# Crystals of two elements: net spin moment per atom and density of states near the Fermi level

The table lists the net spin moment per atom and density of states near the Fermi level of 9 crystals of two elements, calculated with LDA (VWN) in FLEUR. All crystal structures had been relaxed with another method, PBEsol, before these runs. Mean atomic masses come from the formulas, not from the calculations.

| crystal | structure | net moment per atom (μB) | mean atomic mass (u) | DOS within 0.2 eV of the Fermi level (states/eV per atom) |
|---|---|---|---|---|
| CuF2 | P4_2/mnm | 0.00 | 33.8 | 1.2 |
| TaCo | WC type | 0.30 | 119.9 | 1.5 |
| HfV | WC type | 0.50 | 114.7 | 1.5 |
| Co2Ir | CdI2 type | 1.05 | 103.4 | 1.4 |
| CoNi | WC type | 1.15 | 58.8 | 1.0 |
| FeF2 | P4_2/mnm | 1.33 | 31.3 | 0.6 |
| Fe7Mo | Im-3m | 1.70 | 60.9 | 0.7 |
| Fe3Pt | Cu3Au type | 1.85 | 90.7 | 1.4 |
| TbTe | rock salt | 2.78 | 143.3 | 7.7 |

At 2.78 μB, the net spin moment per atom of TbTe is the largest in the table. At 0.00 μB, that of CuF2 is the smallest. In this table, net spin moment per atom and mean atomic mass show no clear relation.